For this comparison I took 9 crystals of space group P-4m2 that contain nitrogen and calculated their density of states near the Fermi level and mean nearest-neighbour distance with PBEsol, using VASP 6.6.1. The mean atomic mass is not a result of the calculations. I read it off the formula.

| crystal | DOS within 0.2 eV of the Fermi level (states/eV per atom) | mean atomic mass (u) | mean nearest-neighbour distance (Å) |
|---|---|---|---|
| FeCoN2 | 0.629 | 35.7 | 1.8073 |
| Ga4Sb3N | 0.222 | 82.3 | 2.4296 |
| GaAsN2 | 0.229 | 43.2 | 2.0125 |
| LiAuPbN2 | 0.296 | 87.8 | 2.2803 |
| KNbCuN2 | 0.519 | 44.7 | 2.2155 |
| In2AsN | 0.160 | 79.6 | 2.3246 |
| Co2IN | 1.123 | 64.7 | 2.0143 |
| KCuWN2 | 0.586 | 62.9 | 2.1945 |
| B2SbN | 0.353 | 39.3 | 1.8639 |

The largest mean nearest-neighbour distance in the table belongs to Ga4Sb3N, at 2.4296 Å, and the smallest to FeCoN2, at 1.8073 Å. The mean atomic mass and the mean nearest-neighbour distance largely move in step: the higher the one, the larger the other, as a rule. Co2IN and KNbCuN2 break the pattern. With 64.7 u, Co2IN has the higher mean atomic mass (against 44.7 u for KNbCuN2), while its mean nearest-neighbour distance of 2.0143 Å is smaller than the 2.2155 Å of KNbCuN2.